**Calculated density, mean nearest-neighbour distance and density of states near the Fermi level of crystals of two elements**

For 10 crystals of two elements I calculated the density, mean nearest-neighbour distance and density of states near the Fermi level with PBEsol, using VASP, and the following table sets out the results.

```
crystal,density (g/cm³),mean nearest-neighbour distance (Å),DOS within 0.2 eV of the Fermi level (states/eV per atom)
Si2C (I4_1/amd),2.93,1.91,0.2
AlB2 (P6/mmm),3.18,1.95,0.1
NiAs (zinc blende),6.25,2.26,0.8
MoC (P6_3mc),7.66,2.04,0.4
Co7Cu (P4/mmm),9.42,2.44,1.1
TaP (P-62m),10.03,2.42,0.4
AgMo (P2_1/m),10.58,2.63,0.5
CaHg3 (Cu3Au type),11.09,3.24,0.5
NbRu3 (P6_3/mmc),11.52,2.69,1.3
AlPt2 (I4/mmm),16.02,2.59,0.4
```

If I compare two crystals from the table, the one with the larger mean nearest-neighbour distance more often than not has the higher density. Compare CaHg3 and AlPt2. The mean nearest-neighbour distance is 3.24 Å for CaHg3 and 2.59 Å for AlPt2, the density 11.09 g/cm³ and 16.02 g/cm³. Here the crystal with the larger mean nearest-neighbour distance has the lower density, contrary to the trend. The density ranges from 2.93 g/cm³ for Si2C up to 16.02 g/cm³ for AlPt2. A near match in mean nearest-neighbour distance, 2.63 Å for AgMo and 2.59 Å for AlPt2, does not carry over to the density, which is 10.58 g/cm³ and 16.02 g/cm³.